Listed in this table are 6 crystals of space group P4_2/nmc that contain oxygen, together with their formation energy, density, lattice parameter c and volume per atom. All values were calculated with SevenNet-0 using SevenNet.

```
crystal,formation energy (eV/atom),density (g/cm³),c (Å),volume per atom (Å³)
SnO2,-1.54,6.949,5.532,12.004
TiO2,-2.97,4.362,5.296,10.136
Mg4OF6,-3.27,3.198,4.969,10.725
ZrO2,-3.33,5.804,5.311,11.752
HfO2,-3.53,10.329,5.244,11.279
Ca4OF6,-3.72,2.934,5.532,14.934
```

As a rule, the volume per atom and the lattice parameter c rise together in this table, although individual crystals may depart from this. An exception is found in Mg4OF6 and TiO2. The volume per atom of Mg4OF6 is larger (10.725 Å³ against 10.136 Å³), but its lattice parameter c, at 4.969 Å, is smaller than that of TiO2, at 5.296 Å. The lattice parameter c follows no uniform trend in the series TiO2 5.296 Å, ZrO2 5.311 Å, HfO2 5.244 Å, in which a single element is replaced by the next one down its group.